Listed below are the Poisson's ratio and elastic constant C12 of 9 crystals that contain tungsten. The values were calculated with UPET 0.3.1 at the PET-OMat-S level.

| crystal | structure | Poisson's ratio | C12 (GPa) |
|---|---|---|---|
| Nb3W5 | R32 | 0.362 | 171.92 |
| WGe3Pb3O12 | R3 | 0.341 | 22.44 |
| Ta3Co7W3 | R3m | 0.300 | 154.45 |
| Ta3W2C5 | R-3m | 0.286 | 209.52 |
| Ta4WN5 | P-6m2 | 0.252 | 200.09 |
| HfTaWC3 | I4mm | 0.250 | 222.67 |
| NbW2CN2 | P-6m2 | 0.235 | 202.15 |
| WMoO6 | P6/mmm | 0.231 | 80.43 |
| VW2Si5Ge | I4mm | 0.197 | 148.71 |

Within this table, the elastic constant C12 shows no systematic dependence on the Poisson's ratio.